# Calculated bulk modulus, volume per atom and Young's modulus of crystals of space group P3m1

For 13 crystals of space group P3m1 I ran PET-OMat-S calculations in UPET. The table shows the resulting bulk modulus, volume per atom and Young's modulus.

```
crystal        bulk modulus (GPa)  volume per atom (Å³)  Young's modulus (GPa)
Ba3Te2Se                     29.7                42.157                  40.50
Cd6Te3Se2S                   39.7                32.377                  37.90
Al2Ga3In3Sb8                 41.3                32.512                  55.82
Ga2In2BiAs3                  43.0                29.020                  46.61
MgCd4Hg3Se4S4                47.5                27.922                  42.83
Mn2CdHgS4                    56.5                24.381                  46.31
CuAgAu3Sn3                   74.2                21.957                  42.95
InAgAuPd                     87.8                18.735                  50.67
Si3Ge2C                      88.6                17.737                 132.34
Mo3GeSnC3                   116.4                15.716                  77.41
TiTaMoP3                    173.3                15.221                 270.81
CoNi3SiGe                   196.0                11.300                 153.30
TiTa3N2                     237.7                13.227                 239.59
```

Ba3Te2Se has the largest volume per atom in the table at 42.157 Å³, and CoNi3SiGe has the smallest volume per atom at 11.300 Å³. I see a tendency for a larger volume per atom to come with a lower bulk modulus, with a few entries that don't follow it. One case that doesn't fit is Al2Ga3In3Sb8 compared with Cd6Te3Se2S. The volume per atom of Al2Ga3In3Sb8 is 32.512 Å³ and that of Cd6Te3Se2S is 32.377 Å³, but the bulk modulus of Al2Ga3In3Sb8 (41.3 GPa) is higher than the 39.7 GPa of Cd6Te3Se2S.